Using UPET 0.3.1, the change in volume per atom and distance to the site's neighbours of 18 point defects in crystals that contain germanium were calculated with PET-MAD-S 1.6. The results are tabulated below.

| crystal | crystal structure | defect | change in volume (%) | mean distance to neighbours (Å) |
|---|---|---|---|---|
| Si2GeC | P6_3mc | N-doped, cell of 32 atoms | 0.578 | 2.068 |
| Si5GeC4 | I-4m2 | 25% P | 25.420 | 2.215 |
| Ge2Sn2C | Cm | 8.33% In | −0.048 | 2.293 |
| Si7Ge | R3m | P-doped, cell of 32 atoms | −0.977 | 2.351 |
| Si13Ge3 | Cm | P-doped, cell of 32 atoms | −0.424 | 2.383 |
| Ge9Sn | R3m | Si-doped, cell of 30 atoms | −0.578 | 2.432 |
| Ge | P6_3/mmc | 3.12% P | −0.154 | 2.451 |
| Ge3Sn | R3m | 14.3% In | −0.346 | 2.591 |
| Ge4Te3S | Cm | 12.5% Ga | −0.934 | 2.603 |
| Si3Ge | C2 | 25% Sb | 3.322 | 2.623 |
| Ru2SiGe | P4/mmm | Cu-doped, cell of 32 atoms | −0.751 | 2.632 |
| W5Si8Ge2 | I4mm | 10% Nb | 0.741 | 2.659 |
| Si5Ge6Pb | P3m1 | 6.67% Bi | 2.740 | 2.729 |
| SiGeSn2 | Pmm2 | 25% Sb | 3.466 | 2.750 |
| Ti4Ni4Si3Ge | Pm | 12.5% Sc | 1.567 | 2.759 |
| Zr2SiGe | Pmn2_1 | 12.5% Ga | 0.550 | 2.790 |
| ZrTiSi2Ge2 | P2 | Sc-doped, cell of 24 atoms | 0.187 | 2.837 |
| GeSn | C2/m | 5.56% Si, +4.5% biaxial strain in the (010) plane | −0.210 | 3.065 |

Within this set, the distance to the site's neighbours and the change in volume per atom vary without a clear connection. At the top of the range in distance to the site's neighbours stands GeSn with 5.56% Si with 3.065 Å. At the bottom stands N-doped Si2GeC with 2.068 Å.